Let me start with what is in the table: 14 crystals of four elements and their maximum zone-centre phonon frequency without LO shift, elastic constant C13 and longitudinal speed of sound, each value from a SevenNet calculation with SevenNet-0.

| crystal | structure | max. phonon at Γ, no LO shift (cm⁻¹) | C13 (GPa) | longitudinal speed of sound (km/s) |
|---|---|---|---|---|
| Hf2Ti2MoN5 | R3m | 539.4 | 221 | 6.0 |
| ZrTiMoN3 | P3m1 | 511.6 | 217 | 6.7 |
| Al4Ni2RhRu | R-3m | 281.3 | 139 | 5.8 |
| SrRu2PbO6 | P4/mmm | 485.6 | 137 | 5.2 |
| Ti2SiGeO8 | I-4 | 834.2 | 132 | 7.5 |
| LaSc2TiO6 | P-3m1 | 662.2 | 120 | 6.4 |
| NaLaSn2O6 | P4/mmm | 749.2 | 88 | 6.1 |
| PrYO2F2 | R3m | 439.7 | 80 | 5.8 |
| La2RuBiO6 | R3 | 470.1 | 80 | 3.9 |
| BaHfSO2 | P4/mmm | 371.0 | 61 | 5.8 |
| ScRuBi2O6 | R3 | 586.4 | 61 | 4.1 |
| LaLuPCl | R3m | 301.9 | 47 | 3.7 |
| Cs2Sc2SO3 | R-3m | 789.5 | 32 | 4.3 |
| RbAuC2N2 | R-3 | 2146.8 | 8 | 1.9 |

Of all the crystals here, Hf2Ti2MoN5 gives the highest elastic constant C13, 221 GPa, and RbAuC2N2 the lowest elastic constant C13, 8 GPa. As a rough rule in this table, a higher elastic constant C13 goes along with a higher longitudinal speed of sound, with some exceptions. One exception is Hf2Ti2MoN5 against Ti2SiGeO8: Hf2Ti2MoN5 has the higher elastic constant C13 (221 GPa against 132 GPa), yet its longitudinal speed of sound is lower, 6.0 km/s against 7.5 km/s. If we take just the 4 crystals that contain titanium, their elastic constant C13 averages 172 GPa, against 73 GPa for the other crystals.